### Volume per atom and longitudinal speed of sound of crystals of space group Pm that contain phosphorus

The table lists the volume per atom and longitudinal speed of sound of 10 crystals of space group Pm that contain phosphorus, calculated with PET-OMAD-S in UPET 0.3.1.

| crystal | volume per atom (Å³) | longitudinal speed of sound (km/s) |
|---|---|---|
| In2AsP | 26.79 | 4.300 |
| Al3GaSb2AsP | 24.99 | 4.987 |
| TaNb3BiAsP2 | 17.66 | 5.254 |
| TaNbP2 | 17.51 | 5.451 |
| AlGaAsP | 21.50 | 5.674 |
| Al3GaAs2P2 | 21.57 | 6.025 |
| ScAlGaBP4 | 18.40 | 6.223 |
| Sc4Ga3PN8 | 12.33 | 6.918 |
| B12Bi2SbAs3P6 | 13.69 | 6.947 |
| B12BiSb2As3P6 | 13.57 | 7.275 |

For most crystals, the larger the volume per atom, the lower the longitudinal speed of sound. The trend does not always hold. Al3GaAs2P2 has a larger volume per atom than TaNb3BiAsP2 (21.57 Å³ against 17.66 Å³), yet its longitudinal speed of sound is higher: 6.025 km/s compared with 5.254 km/s. At 7.275 km/s, the longitudinal speed of sound of B12BiSb2As3P6 is the highest in the table. At 4.300 km/s, that of In2AsP is the lowest. A mean longitudinal speed of sound of 6.815 km/s holds for the 3 crystals that contain boron. The rest average 5.516 km/s.